Results for point defects in crystals that contain rhenium: change in volume per atom and distance to the site's neighbours

This table collects change in volume per atom and distance to the site's neighbours for 14 point defects in crystals that contain rhenium, all obtained from r2SCAN calculations in the unnamed plane-wave code.

```
crystal     crystal structure                      defect  change in volume (%)  mean distance to neighbours (Å)
NaReO4                 I4_1/a                     6.25% N                 0.474                            1.791
Sr2VReO6                Fm-3m                     16.7% N                -1.371                            1.855
Re3MoO12               P4/mmm   N-doped, cell of 32 atoms                 0.655                            1.881
ReO3                ReO3 type   V-doped, cell of 32 atoms                -0.868                            1.884
ReMoO6                   P4mm   V-doped, cell of 32 atoms                -0.216                            1.904
HgReO3       cubic perovskite  Ga-doped, cell of 40 atoms                -0.512                            1.984
ReB2                 P6_3/mmc  Se-doped, cell of 24 atoms                 5.042                            2.094
Re7B3                  P6_3mc                     8.33% S                 1.271                            2.304
ReMoTe2S2                Imm2  Cl-doped, cell of 24 atoms                -0.264                            2.398
CrReO4                  P-43m  Bi-doped, cell of 48 atoms                 2.204                            2.414
ThReB4                   Cmmm  Fe-doped, cell of 24 atoms                -0.664                            2.432
ScTaNb2Re2               Imm2                    8.33% Zr                 0.577                            2.727
TaRe                     Cmmm  Hf-doped, cell of 32 atoms                 0.406                            2.786
ZrReSi                  P-62m  Ti-doped, cell of 27 atoms                -1.161                            2.822
```

Se-doped ReB2 has the largest change in volume per atom in the table, 5.042 %, and Sr2VReO6 with 16.7% N the smallest, -1.371 %. The change in volume per atom does not follow the distance to the site's neighbours in any clear way here. With a distance to the site's neighbours of 2.414 Å for Bi-doped CrReO4 and 2.432 Å for Fe-doped ThReB4, the two are almost equal in distance to the site's neighbours. Their change in volume per atom, at 2.204 % and -0.664 %, is not.